Calculated lattice parameter c, bulk modulus and density of crystals of the WC type

The table lists lattice parameter c, bulk modulus and density for 7 crystals of the WC type, calculated with CHGNet 0.3.0 in the chgnet package. The mean atomic mass is not a calculated result but follows from the formula.

| crystal | mean atomic mass (u) | c (Å) | bulk modulus (GPa) | density (g/cm³) |
|---|---|---|---|---|
| CdAg | 110.14 | 4.7718 | 57.2 | 9.3 |
| CdPd | 109.41 | 4.4214 | 106.1 | 10.1 |
| WP | 107.41 | 3.2420 | 195.7 | 12.3 |
| WN | 98.92 | 2.9304 | 339.7 | 15.8 |
| TaN | 97.48 | 2.9217 | 322.4 | 14.8 |
| NbN | 53.46 | 2.8935 | 347.2 | 8.0 |
| WC | 97.93 | 2.8636 | 224.8 | 15.3 |

In this table, a higher bulk modulus usually comes with a lower mean atomic mass. The tendency fails for WN compared with TaN. Its bulk modulus is higher (339.7 GPa against 322.4 GPa), but its mean atomic mass is higher (98.92 u against 97.48 u). Averaged over the 3 crystals that contain nitrogen, the bulk modulus is 336.4 GPa, against 145.9 GPa for the rest. No crystal in the table exceeds NbN in bulk modulus (347.2 GPa), and none falls below CdAg (57.2 GPa).